## Table: minimum direct gaps of crystals that contain gallium

For 17 crystals that contain gallium, the minimum direct gaps were calculated with G0W0@LDA using ABINIT. The results are tabulated below. The calculations started from structures already relaxed with PBE. Mean atomic masses were taken from the formulas, not from the calculations.

| crystal | structure | minimum direct gap (eV) | mean atomic mass (u) |
|---|---|---|---|
| Al2GaN3 | P3m1 | 4.225 | 27.6 |
| GaAlN2 | P3m1 | 4.124 | 31.2 |
| Sc2GaN3 | P-3m1 | 3.158 | 33.6 |
| GaN | wurtzite | 2.933 | 41.9 |
| YScGaN3 | P3m1 | 2.809 | 40.9 |
| GaN | zinc blende | 2.725 | 41.9 |
| GaAlP2 | P-4m2 | 2.366 | 39.7 |
| LiGaC | P6_3/mmc | 2.215 | 29.6 |
| GaN | P6_3/mmc | 2.201 | 41.9 |
| Ga2InN3 | P-3m1 | 1.862 | 49.4 |
| SrGaSiH | P3m1 | 1.536 | 46.6 |
| Ga2InP3 | P3m1 | 1.355 | 57.9 |
| Ga2AsP | P-4m2 | 1.299 | 61.3 |
| AlGa2As2P | P3m1 | 1.156 | 57.9 |
| Ga2AsP | P3m1 | 1.066 | 61.3 |
| Ga3As2P | P3m1 | 0.892 | 65.0 |
| SrGaSnH | P3m1 | 0.738 | 69.3 |

The largest minimum direct gap in the table was found for Al2GaN3, at 4.225 eV. The smallest minimum direct gap was that of SrGaSnH, at 0.738 eV. The table showed a tendency for the mean atomic mass to be lower in crystals whose minimum direct gap was larger. One case ran the other way: GaN (wurtzite), with the larger minimum direct gap (2.933 eV against 2.215 eV for LiGaC), had a mean atomic mass of 41.9 u, higher than the 29.6 u of LiGaC.